We calculated the maximum lasting d-shell moment and quasiparticle mass enhancement of 9 crystals of space group P-6m2 with PBEsol+DMFT in w2dynamics 1.1.5 on the bands of Quantum ESPRESSO 7.5. The table collects the results. Prior to these calculations, the structures were relaxed with PBEsol. The DMFT results are for the paramagnetic state at 600 K.

```
crystal   max. lasting moment of a d shell (μB)  mass enhancement
Fe3N                                      1.386              2.30
Fe3GePb2                                  1.422              3.49
ZrTi                                      0.156              1.12
V3N                                       0.381              1.37
Ta3V2N5                                   0.052              1.18
Fe3Co4Ni                                  1.432              2.48
Ta3Nb2N5                                  0.029              1.04
NiCu                                      0.327              2.16
Mn3N                                      0.329              1.47
```

Of all entries, Fe3GePb2 has the largest quasiparticle mass enhancement and Ta3Nb2N5 the smallest quasiparticle mass enhancement, with 3.49 and 1.04. The crystals with a larger quasiparticle mass enhancement mostly also have a larger maximum lasting d-shell moment. Against this tendency, NiCu has a larger quasiparticle mass enhancement than V3N (2.16 and 1.37) and still a smaller maximum lasting d-shell moment (0.327 μB and 0.381 μB). Crystals that contain iron (3 in the table) average 2.76 in quasiparticle mass enhancement, the others 1.39.